## Electron affinity, minimum direct gap and ionisation energy across films with (110) faces

This table covers 8 films with (110) faces. It shows electron affinity, minimum direct gap and ionisation energy. These were computed with LDA, using CP2K. The structures used here come from an earlier relaxation with r2SCAN.

| crystal | crystal structure | film | electron affinity (eV) | minimum direct gap (eV) | ionisation energy (eV) |
|---|---|---|---|---|---|
| BSbO4(110) | I4_1/amd | 8.9 Å | 6.9 | 1.45 | 8.305 |
| Zn2CdS3(110) | Cmc2_1 | 5.8 Å | 3.9 | 2.21 | 6.156 |
| AlCuS2(110) | I-42d | 7.4 Å | 3.8 | 1.97 | 5.624 |
| MgO(110) | rock salt | 14.9 Å | 2.9 | 2.03 | 4.916 |
| ScAlN2(110) | P4/mmm | 10.7 Å | 2.7 | 1.19 | 3.927 |
| Na3BrCl2(110) | I4/mmm | 11.4 Å | 2.3 | 4.54 | 6.827 |
| RbKIBr(110) | P4/mmm | 13.8 Å | 2.2 | 3.83 | 6.003 |
| Cs2SiF6(110) | Fm-3m | 12.5 Å | 1.5 | 6.45 | 7.995 |

BSbO4(110) has the largest electron affinity, at 6.9 eV. Cs2SiF6(110) has the smallest, at 1.5 eV. There is a tendency here. A larger minimum direct gap mostly means a smaller electron affinity. Zn2CdS3(110) and ScAlN2(110) are one exception. The minimum direct gap of Zn2CdS3(110) is larger (2.21 eV against 1.19 eV). But its electron affinity is larger (3.9 eV against 2.7 eV).